Density and volume per atom in crystals that contain hafnium, calculated values

PBE calculations in CP2K supply the density and volume per atom for the 9 crystals that contain hafnium of this table. The mean atomic mass is not a calculated result but follows from the formula.

| crystal | structure | mean atomic mass (u) | density (g/cm³) | volume per atom (Å³) |
|---|---|---|---|---|
| HfTeS | F-43m | 112.72 | 6.624 | 28.26 |
| BaHfAg2O4 | C2/m | 74.44 | 6.678 | 18.51 |
| HfC2 | P6/mmm | 67.50 | 11.715 | 9.57 |
| Zr2Hf2TiN5 | R-3m | 65.73 | 9.485 | 11.51 |
| Ce3HfO8 | Pm-3m | 60.57 | 7.783 | 12.92 |
| Hf3SiO8 | P2/m | 57.63 | 8.423 | 11.36 |
| Zr2HfNbO8 | Pmm2 | 48.49 | 7.179 | 11.21 |
| HfSiO4 | P6_3mc | 45.10 | 3.238 | 23.13 |
| HfTi2VO8 | Cm | 37.76 | 4.932 | 12.72 |

Where the density is higher, the volume per atom is usually smaller. BaHfAg2O4 runs against this: its density is higher than that of HfTi2VO8 (6.678 g/cm³ against 4.932 g/cm³), yet its volume per atom is larger (18.51 Å³ against 12.72 Å³). BaHfAg2O4 is denser than HfTi2VO8 although its volume per atom is larger. The reason is the higher mean atomic mass, 74.44 u against 37.76 u, since density is the mean atomic mass divided by the volume per atom. Averaged over the 6 crystals that contain oxygen, the density is 6.372 g/cm³, against 9.275 g/cm³ for the rest. With almost equal density, 6.624 g/cm³ for HfTeS and 6.678 g/cm³ for BaHfAg2O4, the two differ clearly in volume per atom: 28.26 Å³ against 18.51 Å³. The density ranges from 3.238 g/cm³ for HfSiO4 to 11.715 g/cm³ for HfC2.